**Comparing crystals of two elements by density, maximum atomic spin moment and volume per atom**

For 17 crystals of two elements, we calculated the density, maximum atomic spin moment and volume per atom with PBEsol, using the unnamed plane-wave code, and gathered the results in the table. Mean atomic masses need no calculations of this kind, since the formula fixes them.

```
crystal	structure	density (g/cm³)	max. spin moment of an atom (μB)	volume per atom (Å³)	mean atomic mass (u)
MnCu2	Immm	8.402	3.4	11.992	61
FeAu7	Fm-3m	17.975	3.1	16.567	179
MnSb	NiAs type	7.811	2.9	18.783	88
Fe4Ni3	C2/m	8.581	2.5	11.043	57
MnSn	P6/mmm	8.047	2.3	17.917	87
CoO	R-3m	7.124	2.3	8.733	37
CrAs	NiAs type	6.892	2.2	15.290	63
VAu4	C2/m	17.021	2.0	16.366	168
CoPt	WC type	16.111	1.9	13.091	127
CoAu4	I4/m	17.723	1.9	15.868	169
Fe3Ni	Cu3Au type	8.935	1.8	10.511	57
Mn2Ir7	P-31m	19.986	1.7	13.436	162
CoRu	P3m1	11.127	1.4	11.939	80
MnSe2	Pa-3	7.267	1.1	16.214	71
HfCo3	R-3m	11.871	1.1	12.424	89
MnW	P4/mmm	15.133	0.7	13.101	119
CoS2	Pa-3	5.207	0.7	13.081	41
```

In this table, maximum atomic spin moment and volume per atom show no clear connection.